## Table of lattice parameter a and density: crystals of space group P-6m2 that contain bromine

For 12 crystals of space group P-6m2 that contain bromine we have calculated the lattice parameter a and density with rVV10, and the runs were done in the unnamed code. The results are tabulated below. The mean atomic mass given in the table is simply taken from the formula of each crystal.

| crystal | a (Å) | density (g/cm³) | mean atomic mass (u) |
|---|---|---|---|
| WBrN | 3.09 | 10.0 | 92.6 |
| TiPBr | 3.68 | 3.7 | 52.9 |
| RuPBr | 3.55 | 5.3 | 70.6 |
| In2BrN | 3.66 | 5.0 | 80.9 |
| ScPbSbBr2 | 4.66 | 4.1 | 106.7 |
| Ga2BrN | 3.34 | 4.4 | 58.3 |
| ScPbAsBr2 | 4.39 | 4.3 | 97.4 |
| ReSbBr | 3.29 | 9.2 | 129.3 |
| ReAsBr | 3.18 | 9.3 | 113.7 |
| MoBrN | 3.11 | 6.7 | 63.3 |
| MnBrN | 3.53 | 4.4 | 49.6 |
| OsBrN | 2.97 | 10.2 | 94.7 |

Taken across the table, the crystals with the larger lattice parameter a mostly show the lower density. RuPBr goes against this: its lattice parameter a is larger than that of Ga2BrN (3.55 Å against 3.34 Å), yet its density is higher (5.3 g/cm³ against 4.4 g/cm³).